## Crystals of space group R-3m: bulk modulus and volume per atom

Here we look at 15 crystals of space group R-3m. For each one, MACE-MPA-0 calculations in MACE gave the bulk modulus and volume per atom shown in the table.

```
crystal      bulk modulus (GPa)  volume per atom (Å³)
SnPb4Te3S2                41.63                31.452
Sn8Sb4BrCl3               31.44                31.006
Zn2TeSe                   58.60                21.479
Li                        14.44                19.968
LaMgPO                    92.24                19.601
Li4MgP2                   36.19                19.274
CeTiS2                    81.03                18.678
AgW3                     254.37                15.966
Mn2CdFe4Sn               117.67                13.878
LiSbO2                    79.64                13.013
BaMgC2O6                  68.20                12.771
Zr4HfCN4                 262.00                12.278
Mg4MnO5                  146.82                10.109
Ti4AlN5                  238.42                 9.389
Al2RuB6                  235.41                 8.430
```

Zr4HfCN4 has the highest bulk modulus, 262.00 GPa, and Li the lowest, 14.44 GPa. As a rule, the higher the bulk modulus, the smaller the volume per atom, though not without exceptions. Not every pair follows this. For SnPb4Te3S2 and Li the bulk modulus is 41.63 GPa and 14.44 GPa, and the volume per atom is 31.452 Å³ and 19.968 Å³, so SnPb4Te3S2 has the higher bulk modulus but the larger volume per atom. Mean bulk modulus: 43.42 GPa for the 3 crystals that contain lithium, 135.65 GPa for all others.